## Calculated formation energy, mean nearest-neighbour distance and maximum zone-centre phonon frequency without LO shift of crystals of two elements

For 13 crystals of two elements, the formation energy, mean nearest-neighbour distance and maximum zone-centre phonon frequency without LO shift were calculated with PBE+D3(BJ) using the unnamed plane-wave code. The results are given in the table. Mean atomic masses were computed from the formula of each crystal and are not results of the calculations.

| crystal | formation energy (eV/atom) | mean nearest-neighbour distance (Å) | max. phonon at Γ, no LO shift (cm⁻¹) | mean atomic mass (u) |
|---|---|---|---|---|
| NiO2 (P-3m1) | -0.69 | 1.88 | 635.46 | 30 |
| PCl5 (P2_1/c) | -0.69 | 2.08 | 564.59 | 35 |
| TaCl5 (P2_1/c) | -1.41 | 2.29 | 410.07 | 60 |
| ZrP5 (Cmcm) | -0.50 | 2.33 | 502.96 | 41 |
| PbO (P4/nmm) | -1.12 | 2.34 | 395.37 | 112 |
| NbS2 (P6_3/mmc) | -1.18 | 2.47 | 409.78 | 52 |
| NbS2 (CdI2 type) | -1.15 | 2.47 | 405.62 | 52 |
| RhRu3 (Cu3Au type) | 0.08 | 2.67 | 186.16 | 102 |
| IrRu3 (Cu3Au type) | 0.02 | 2.68 | 165.15 | 124 |
| PdRu3 (Cu3Au type) | 0.23 | 2.69 | 220.85 | 102 |
| TaTe2 (P6_3/mmc) | -0.33 | 2.79 | 221.33 | 145 |
| InTe (R3m) | -0.27 | 2.82 | 200.71 | 121 |
| Bi7Br3 (C2/m) | -0.19 | 3.00 | 123.72 | 170 |

Of the crystals in the table, PdRu3 has the highest formation energy (0.23 eV/atom) and TaCl5 the lowest formation energy (-1.41 eV/atom). For most pairs of crystals in the table, the one with the higher maximum zone-centre phonon frequency without LO shift has the lower formation energy.

Compared with NbS2 (P6_3/mmc), NiO2 has a higher maximum zone-centre phonon frequency without LO shift (635.46 cm⁻¹ against 409.78 cm⁻¹) and nevertheless a higher formation energy (-0.69 eV/atom against -1.18 eV/atom). Averaged over the 3 crystals that contain ruthenium, the formation energy is 0.11 eV/atom, while the other crystals give a mean of -0.75 eV/atom.